Calculated distance to the site's neighbours and maximum gap near the Fermi level of gold-doped crystals

Listed below are 12 gold-doped crystals with their distance to the site's neighbours and maximum gap near the Fermi level. These are calculated values, obtained with r2SCAN in the unnamed plane-wave code.

```
crystal      crystal structure                                                                 defect  mean distance to neighbours (Å)  max. gap near the Fermi level (eV)
PbTe                 rock salt                                             Au-doped, cell of 32 atoms                           3.0890                               0.680
Si3N4                   P6_3/m                                             Au-doped, cell of 42 atoms                           2.0456                               3.334
CdCuAgSiTe4                I-4                                             Au-doped, cell of 40 atoms                           2.7551                               0.549
TiO2                  I4_1/amd                                             Au-doped, cell of 30 atoms                           2.0467                               0.936
Mg2AsI                    P3m1  Au-doped, −0.75% biaxial strain in the (0001) plane, cell of 36 atoms                           2.5371                               0.896
Cs3K2AgSb2                R-3m                                             Au-doped, cell of 32 atoms                           2.6806                               1.507
Cu2HgSiTe4               I-42m                                             Au-doped, cell of 40 atoms                           2.7347                               0.298
InP                zinc blende                                             Au-doped, cell of 32 atoms                           2.4296                               0.706
ZnCu2SiSe4                 I-4                                             Au-doped, cell of 32 atoms                           2.5542                               0.939
CdPtF6                     R-3                                             Au-doped, cell of 32 atoms                           2.2676                               1.747
Bi2SeO2                 I4/mmm                                             Au-doped, cell of 25 atoms                           2.5482                               0.900
CdSiP2                   I-42d                                             Au-doped, cell of 40 atoms                           2.4556                               1.137
```

The maximum gap near the Fermi level and the distance to the site's neighbours tend to move in opposite directions: crystals with a larger maximum gap near the Fermi level mostly show a smaller distance to the site's neighbours. An exception can be seen in Au-doped Cs3K2AgSb2, whose maximum gap near the Fermi level (1.507 eV) is larger than that of Au-doped InP (0.706 eV), while its distance to the site's neighbours (2.6806 Å) is larger than that of Au-doped InP (2.4296 Å). The largest maximum gap near the Fermi level belongs to Au-doped Si3N4 (3.334 eV), and the smallest maximum gap near the Fermi level to Au-doped Cu2HgSiTe4 (0.298 eV). Averaged over the 3 crystals that contain tellurium, the maximum gap near the Fermi level is 0.509 eV. For the remaining crystals it is 1.345 eV.